## Mean nearest-neighbour distance and formation energy of crystals of space group Pm

For 11 crystals of space group Pm, the mean nearest-neighbour distance and formation energy were calculated with SIESTA at the LDA level and are given in the table.

```
crystal       mean nearest-neighbour distance (Å)  formation energy (eV/atom)
ZrSi7Ge3C5                                   2.00                      0.0747
Ni3IrSi3Ge                                   2.30                     -0.5622
NiPdSiGe                                     2.36                     -0.4286
Mg2ZnCdS4                                    2.39                     -1.1294
IrRu3Si4                                     2.42                     -0.6533
ReMo3Te2SeS5                                 2.45                     -0.7009
Ti2W2Se7S                                    2.50                     -0.8761
ZrNb3Si4                                     2.51                     -0.7231
WMoSe4                                       2.54                     -0.5347
HfSnTe2Se2                                   2.73                     -0.6236
BiSbTe2Se                                    2.97                     -0.2172
```

No clear relation between the mean nearest-neighbour distance and the formation energy can be seen in this table. Separating the 3 crystals that contain sulfur from the others gives mean formation energies of -0.9021 eV/atom and -0.4585 eV/atom, respectively. The mean nearest-neighbour distance of NiPdSiGe is 2.36 Å and that of Mg2ZnCdS4 is 2.39 Å, almost equal. Their formation energies differ clearly, -0.4286 eV/atom against -1.1294 eV/atom. The formation energy ranges from -1.1294 eV/atom for Mg2ZnCdS4 to 0.0747 eV/atom for ZrSi7Ge3C5.